In the table, calculated values of the formation energy, effective electron mass and volume per atom are given for 15 crystals that contain silicon. The calculations were performed with the unnamed plane-wave code at the r2SCAN level. The mean atomic mass was determined from the formula of each crystal, not from the calculations.

```
crystal                formation energy (eV/atom)  mean atomic mass (u)  electron mass (mₑ)  volume per atom (Å³)
Si3Ge11 (Cm)                               0.0071                  63.1                0.16                 22.16
Li2ZnSiSe2S2 (C2)                         -1.0658                  41.2                0.25                 20.66
CuSiAsS (R3m)                             -0.3686                  49.7                0.25                 19.02
SiGe2SnO8 (Imm2)                          -2.0258                  35.0                0.29                  9.58
MgZn3SiSnO8 (R3m)                         -2.0795                  35.4                0.29                 10.57
SiC (zinc blende)                         -0.3557                  20.0                0.29                 10.33
Si4PbC5 (I-4m2)                            0.1055                  38.0                0.32                 11.66
Si3Ge3N8 (C2)                             -0.6425                  29.6                0.37                 10.38
Lu2Si2O7 (P2_1/m)                         -3.4653                  47.1                0.44                 12.29
Sr3TaIn3Si2O14 (P321)                     -2.7728                  46.5                0.49                 14.45
AlAgSiTe3Se (P1)                          -0.3723                  89.2                0.55                 29.61
Si3GeO8 (P1)                              -2.6487                  23.7                0.63                 17.51
ZrHf2Si4SnO16 (Immm)                      -2.8876                  39.0                0.79                 10.11
La2Si2O7 (P2_1/m)                         -3.4690                  40.5                0.89                 14.81
Ca2TiSiO6 (Fm-3m)                         -3.2818                  25.2                1.10                 10.18
```

Where the effective electron mass is larger, the formation energy is mostly lower. A departure from this tendency is seen for Si4PbC5 and Li2ZnSiSe2S2. Although the effective electron mass of Si4PbC5 (0.32 mₑ) is larger than that of Li2ZnSiSe2S2 (0.25 mₑ), its formation energy is higher, at 0.1055 eV/atom against -1.0658 eV/atom. The effective electron mass ranges from 0.16 mₑ for Si3Ge11 to 1.10 mₑ for Ca2TiSiO6. For the 8 entries that contain oxygen, the effective electron mass averages 0.61 mₑ. The remaining entries average 0.31 mₑ.